Films that contain aluminium: calculated surface energy, work function and mean nearest-neighbour distance

The table below lists the surface energy, work function and mean nearest-neighbour distance of 8 films that contain aluminium, as calculated with PBE in GPAW.

| crystal | crystal structure | film | surface energy (J/m²) | work function (eV) | mean nearest-neighbour distance (Å) |
|---|---|---|---|---|---|
| Al3Ga(010) | C2/m | 8.8 Å | 0.844 | 3.92 | 2.793 |
| Al4CuRu(11-20) | R-3m | 4.1 Å | 1.335 | 4.33 | 2.463 |
| Al3Cu2(10-10) | P-3m1 | 3.6 Å | 1.437 | 4.30 | 2.513 |
| Sc2AlAs3(001) | Immm | 11.5 Å | 1.043 | 4.18 | 2.609 |
| TiAlCu(11-20) | P3m1 | 4.2 Å | 1.439 | 4.05 | 2.558 |
| AlGa(10-10) | R-3m | 8.4 Å | 0.587 | 4.04 | 2.793 |
| AlGaCo2(110) | P4/mmm | 4.1 Å | 1.922 | 4.74 | 2.477 |
| Al3Ru2(001) | I4/mmm | 14.3 Å | 1.287 | 3.30 | 2.543 |

The mean nearest-neighbour distance tends to decrease as the surface energy increases. Crystals whose surface energy is higher mostly show a smaller mean nearest-neighbour distance. One exception is TiAlCu(11-20), compared with Al4CuRu(11-20). Although the surface energy of TiAlCu(11-20) is higher (1.439 J/m² against 1.335 J/m²), its mean nearest-neighbour distance (2.558 Å) is larger than that of Al4CuRu(11-20) (2.463 Å).